Table of minimum optical phonon frequency and volume per atom for crystals that contain cobalt

Listed here are 13 crystals that contain cobalt and their minimum optical phonon frequency and volume per atom, each value calculated by SIESTA 5.4.2 with vdW-DF-cx.

\begin{tabular}{lrrr}
\hline
crystal & structure & min. optical phonon at Γ (cm⁻¹) & volume per atom (Å³) \\
\hline
CoAuSn8 & C222 & 47.98 & 24.08 \\
CoSi2 & fluorite & 342.68 & 12.81 \\
CoNi & P4/mmm & 212.22 & 10.48 \\
CdCoF4 & Cmmm & -67.10 & 13.56 \\
CoN2 & CdI2 type & -242.04 & 8.31 \\
CaCoO2 & P4/mmm & 209.19 & 11.24 \\
Co2Ag & CdI2 type & 79.05 & 12.82 \\
CoCl2 & CdI2 type & 167.04 & 18.83 \\
ZnCoO2 & P-6m2 & 45.01 & 11.10 \\
CoMo2 & Fmmm & 127.51 & 13.63 \\
LiCoO2 & R-3m & 278.93 & 8.06 \\
MgCoO2 & P3m1 & 118.95 & 11.80 \\
CoNiSn8 & C222 & 48.96 & 22.64 \\
\hline
\end{tabular}

Minimum optical phonon frequency spans from -242.04 cm⁻¹ for CoN2 to 342.68 cm⁻¹ for CoSi2. In this set, minimum optical phonon frequency does not follow volume per atom in any clear way. Similar volume per atom, different minimum optical phonon frequency: CoSi2 at 12.81 Å³ and 342.68 cm⁻¹, Co2Ag at 12.82 Å³ and 79.05 cm⁻¹.

The negative values are imaginary phonon frequencies. They indicate that the structure is not stable in this form.